What follows are calculated band gap and electron affinity for 10 films that contain chlorine. I did the calculations in VASP at the LAK level. The atomic positions and cells were taken from a prior PBEsol relaxation.

<table>
<tr><th>crystal</th><th>crystal structure</th><th>film</th><th>band gap (eV)</th><th>electron affinity (eV)</th></tr>
<tr><td>Sr2ICl3(010)</td><td>–</td><td>13 Å, I at the surface</td><td>4.21</td><td>2.73</td></tr>
<tr><td>Li3ICl2(100)</td><td>I4/mmm</td><td>3.9 Å</td><td>3.88</td><td>1.77</td></tr>
<tr><td>PbCl2(100)</td><td>Pnma</td><td>15.1 Å</td><td>3.35</td><td>2.63</td></tr>
<tr><td>Al2Ga2P3Cl3(100)</td><td>–</td><td>10 Å, P at the surface</td><td>1.95</td><td>3.84</td></tr>
<tr><td>Mg2AsCl(11-20)</td><td>R3m</td><td>8.7 Å</td><td>1.38</td><td>4.13</td></tr>
<tr><td>RbCl(110)</td><td>CsCl type</td><td>13.7 Å</td><td>5.15</td><td>0.72</td></tr>
<tr><td>LiCl(001)</td><td>rock salt</td><td>15.4 Å</td><td>6.80</td><td>0.74</td></tr>
<tr><td>CsHClF(010)</td><td>Ima2</td><td>3.4 Å</td><td>5.75</td><td>1.20</td></tr>
<tr><td>Cs2BrCl(11-20)</td><td>R-3m</td><td>7.5 Å</td><td>4.32</td><td>1.26</td></tr>
<tr><td>NaCl(110)</td><td>rock salt</td><td>15.8 Å</td><td>5.18</td><td>1.48</td></tr>
</table>

There is a loose tendency for crystals with a larger band gap to have a smaller electron affinity. I'd point out CsHClF(010) and RbCl(110) as a counterexample. CsHClF(010) has a band gap of 5.75 eV and RbCl(110) one of 5.15 eV, while their electron affinities are 1.20 eV and 0.72 eV, so the electron affinity of CsHClF(010) is larger. The spread in band gap is set by LiCl(001), at 6.80 eV, and Mg2AsCl(11-20), at 1.38 eV.